### Sheets that contain tellurium: mean nearest-neighbour distance, layer spacing, minimum direct gap and energy above the bulk

All entries are calculated values: the mean nearest-neighbour distance, layer spacing, minimum direct gap and energy above the bulk of 13 sheets that contain tellurium, computed with rev-vdW-DF2 using VASP 6.6.1.

```
crystal         form  mean nearest-neighbour distance (Å)  layer spacing (Å)  minimum direct gap (eV)  energy above the bulk (J/m²)
AlInTeSe    3 layers                                 2.67               8.55                      0.5                           0.3
BiTeCl      2 layers                                 2.98               6.33                      1.0                           0.3
ScGeSbTe4   2 layers                                 2.93              13.76                      0.2                           0.3
ZnSnTe2     2 layers                                 2.73               8.39                      0.7                           0.3
Bi2Te3      3 layers                                 3.12              10.30                      0.5                           0.3
InSbTe2Se   2 layers                                 2.95               9.83                      0.3                           0.4
GaTlTeSe    2 layers                                 2.69               8.35                      0.6                           0.4
BiSb3Te5Se  2 layers                                 2.98              10.15                      0.4                           0.4
GaInTeSe    2 layers                                 2.61               5.19                      1.1                           0.4
Mo2Te3S     2 layers                                 2.57               6.99                      0.8                           0.4
WTe2        3 layers                                 2.74               7.06                      1.0                           0.4
Sb2TeSe2    2 layers                                 2.93               9.76                      0.4                           0.4
Pd2TeSe3    2 layers                                 2.49               3.76                      0.8                           0.6
```

- A larger minimum direct gap is, for most entries, accompanied by a smaller layer spacing.
- This does not apply to every pair. BiTeCl has a larger minimum direct gap than Pd2TeSe3 (1.0 eV and 0.8 eV) and nevertheless a larger layer spacing (6.33 Å and 3.76 Å).
- The mean layer spacing is 10.88 Å for the 4 crystals that contain antimony and 7.21 Å for all other crystals in the table.
- With 13.76 Å, ScGeSbTe4 has the largest layer spacing of all entries, whereas the layer spacing of Pd2TeSe3, 3.76 Å, is the smallest.